# Calculated lattice parameter b, maximum zone-centre phonon frequency without LO shift and lattice parameter a of crystals of space group Ccce

The following table summarizes the lattice parameter b, maximum zone-centre phonon frequency without LO shift and lattice parameter a calculated for 8 crystals of space group Ccce, where every calculation used PET-OMat-S in UPET 0.3.1.

```
crystal    b (Å)  max. phonon at Γ, no LO shift (cm⁻¹)  a (Å)
Al4Pd    11.6743                                 334.4  5.445
Al4Pt    11.4886                                 338.8  5.498
Al4Cu    10.9280                                 317.8  5.527
AuSi4    10.4689                                 369.9  5.591
In4Ni    12.0442                                 180.1  6.218
Mg4Pd    11.4985                                 257.2  6.280
CuSn4    12.4521                                 147.6  6.329
PdSb4    12.0405                                 117.3  6.474
```

A lower maximum zone-centre phonon frequency without LO shift is mostly found in crystals whose lattice parameter a is larger. For AuSi4 and Al4Pd the tendency does not hold. With 5.591 Å, the lattice parameter a of AuSi4 is larger than the 5.445 Å of Al4Pd, yet its maximum zone-centre phonon frequency without LO shift, 369.9 cm⁻¹, is higher than 334.4 cm⁻¹. Of all entries, PdSb4 shows the largest lattice parameter a, 6.474 Å, and Al4Pd the smallest, 5.445 Å.